# Crystals that contain cadmium: volume per atom, band gap, refractive index and static permittivity

Below are the volume per atom, band gap, refractive index and static permittivity of 6 crystals that contain cadmium. All values were calculated with PBEsol using Quantum ESPRESSO. The PBEsol band gaps should be read as on the small side, since they are usually below measured ones.

| crystal | structure | volume per atom (Å³) | band gap (eV) | long-wavelength refractive index | static relative permittivity |
|---|---|---|---|---|---|
| Zn2Be3CdTe3Se3 | P31m | 23.066 | 1.3 | 2.73 | 9.5 |
| Zn2CdS3 | P3m1 | 20.947 | 1.4 | 2.51 | 9.5 |
| MgCdTe2 | P-4m2 | 33.840 | 1.4 | 2.65 | 9.6 |
| BaCd3F8 | Pm-3m | 14.573 | 3.2 | 1.67 | 9.7 |
| CsCdCl3 | cubic perovskite | 28.259 | 1.6 | 1.90 | 12.9 |
| CdPb3F8 | Pm-3m | 15.929 | 4.1 | 1.83 | 20.0 |

Where the refractive index is higher, the volume per atom is usually larger too. A case that breaks the pattern is Zn2Be3CdTe3Se3 next to MgCdTe2. Its refractive index is higher, 2.73 compared with 2.65, and still its volume per atom is smaller, 23.066 Å³ compared with 33.840 Å³. The volume per atom is largest for MgCdTe2 and smallest for BaCd3F8, with values of 33.840 Å³ and 14.573 Å³.